The following data cover 13 point defects in crystals that contain oxygen. For each, the table gives the change in volume per atom, maximum gap near the Fermi level and distance to the site's neighbours, calculated with PBEsol in SIESTA.

```
crystal    crystal structure                      defect  change in volume (%)  max. gap near the Fermi level (eV)  mean distance to neighbours (Å)
SiO2                  P6_322   H-doped, cell of 36 atoms                   1.3                               2.882                           1.8113
ScInCu2O4               P2/m  Si-doped, cell of 32 atoms                  -4.1                               1.029                           1.8299
CaWO4                 I4_1/a  Ti-doped, cell of 24 atoms                  -2.4                               3.238                           1.8486
ZrHf2TiO8              P-42m   N-doped, cell of 24 atoms                   0.7                               2.801                           1.8775
TiSiO4                  Cmmm                      25% Al                   1.6                               1.253                           1.9157
Ta2O5                   Cmmm                        5% H                   0.1                               2.188                           1.9909
In2O3                   R-3c                      25% Sn                   2.5                               0.304                           2.1902
Sc2ZnSnO6                 R3                     16.7% N                   1.9                               1.680                           2.1984
LiScBi2O7                 C2                     7.14% N                   0.8                               0.412                           2.2347
Si3Bi2O9              P6_3/m  Se-doped, cell of 28 atoms                   7.6                               2.433                           2.2609
MgZnO2                  P3m1  Sn-doped, cell of 36 atoms                   2.6                               1.108                           2.2895
Ba3Zr2O7              I4/mmm                    7.14% Cl                   3.6                               3.165                           2.5122
BaWO4                 I4_1/a  Cs-doped, cell of 24 atoms                   3.8                               4.446                           2.9116
```

Knowing the maximum gap near the Fermi level of a crystal here tells one little about its change in volume per atom. Of the crystals listed, Cs-doped BaWO4 has the largest maximum gap near the Fermi level, at 4.446 eV, and In2O3 with 25% Sn has the smallest maximum gap near the Fermi level, at 0.304 eV. A mean maximum gap near the Fermi level of 1.040 eV is found for the 3 crystals that contain scandium, against 2.382 eV for all other crystals in the table.